Results for crystals of space group P3m1: density and mean nearest-neighbour distance

This table collects calculated density and mean nearest-neighbour distance for 9 crystals of space group P3m1. The calculations used PBEsol and were carried out in VASP. The mean atomic mass is computed from the formula and is not an output of the calculations.

| crystal | density (g/cm³) | mean atomic mass (u) | mean nearest-neighbour distance (Å) |
|---|---|---|---|
| AgPtRu2 | 14.4 | 126.27 | 2.65 |
| Zn5PbTe5Se | 5.9 | 104.26 | 2.62 |
| PdPtTe2Se2 | 9.1 | 119.11 | 2.60 |
| Si2Ge3Pb | 5.4 | 80.21 | 2.46 |
| Si2Ge5Sn | 4.8 | 67.25 | 2.45 |
| Zn6TeS5 | 4.6 | 56.68 | 2.34 |
| InBAs2 | 5.7 | 68.87 | 2.23 |
| MgCd3O4 | 5.8 | 53.19 | 2.11 |
| Si4PbC5 | 5.4 | 37.96 | 1.90 |

In general, a larger mean nearest-neighbour distance goes with a higher mean atomic mass in this table. The tendency does not hold for Zn5PbTe5Se and PdPtTe2Se2. Although Zn5PbTe5Se has a larger mean nearest-neighbour distance (2.62 Å against 2.60 Å), its mean atomic mass is lower (104.26 u against 119.11 u). At 2.65 Å, the mean nearest-neighbour distance of AgPtRu2 is the largest in the set. The mean nearest-neighbour distance of Si4PbC5, 1.90 Å, is the smallest.